# Overview of the calculated densities of states near the Fermi level of crystals of four elements

Listed below are the densities of states near the Fermi level of 8 crystals of four elements, as calculated with LAK using VASP. Structural relaxation was carried out with PBEsol before the calculations reported here. Unlike the other columns, the mean atomic mass is not obtained from the calculations but from the formula of each crystal.

| crystal | mean atomic mass (u) | DOS within 0.2 eV of the Fermi level (states/eV per atom) |
|---|---|---|
| LaTiCoAu (Amm2) | 110.7 | 0.892 |
| Ba2VSbO6 (Fm-3m) | 54.3 | 0.531 |
| CdSnPbTe4 (R3m) | 135.5 | 0.480 |
| Hf2TiNbSi4 (Pmmm) | 76.3 | 0.470 |
| Cr4AlSnC2 (P-6m2) | 47.2 | 0.439 |
| TiTaAlC (P-6m2) | 67.0 | 0.321 |
| TiAlCoIr (Pmmm) | 81.5 | 0.295 |
| AgAu4PdSn2 (R3m) | 154.9 | 0.272 |

When the crystals are compared by density of states near the Fermi level, no consistent trend in the mean atomic mass is observed. When the crystals are divided according to whether they contain aluminium, the mean density of states near the Fermi level is 0.352 states/eV per atom for the 3 that do and 0.529 states/eV per atom for those that do not. The highest density of states near the Fermi level in the table is found for LaTiCoAu, at 0.892 states/eV per atom, and the lowest for AgAu4PdSn2, at 0.272 states/eV per atom.